Computed defect formation energy and outward shift of the neighbours for gallium vacancies in crystals that contain sulfur

Calculations with rev-vdW-DF2 in VASP were carried out for 6 gallium vacancies in crystals that contain sulfur. The resulting defect formation energy and outward shift of the neighbours are summarized in the table.

| crystal | crystal structure | defect | defect formation energy (eV) | mean outward shift of neighbours (Å) |
|---|---|---|---|---|
| Ga3InS4 | P3m1 | Ga vacancy (site 2 of 3), cell of 31 atoms | 3.256 | 0.0 |
| GaBS2 | P-6m2 | Ga vacancy, cell of 31 atoms | 3.099 | 0.1 |
| GaInS2 | P6_3mc | Ga vacancy, cell of 31 atoms | 2.585 | -0.5 |
| Ga4Se3S | P3m1 | Ga vacancy (site 1 of 8), cell of 47 atoms | 2.308 | -0.7 |
| GaIn3Se2S2 | R3m | Ga vacancy, +2.4% biaxial strain in the (0001) plane, cell of 31 atoms | 2.170 | 0.3 |
| Ga8Te2Se3S3 | P1 | Ga vacancy (site 5 of 8), cell of 31 atoms | 2.136 | -0.3 |

When the crystals are compared by outward shift of the neighbours, no consistent pattern in the defect formation energy emerges. The outward shift of the neighbours is largest for the Ga vacancy in GaIn3Se2S2 (0.3 Å) and smallest for the Ga vacancy in Ga4Se3S (-0.7 Å). All defects considered are neutral. Their energies are given for atoms exchanged with the pure elements.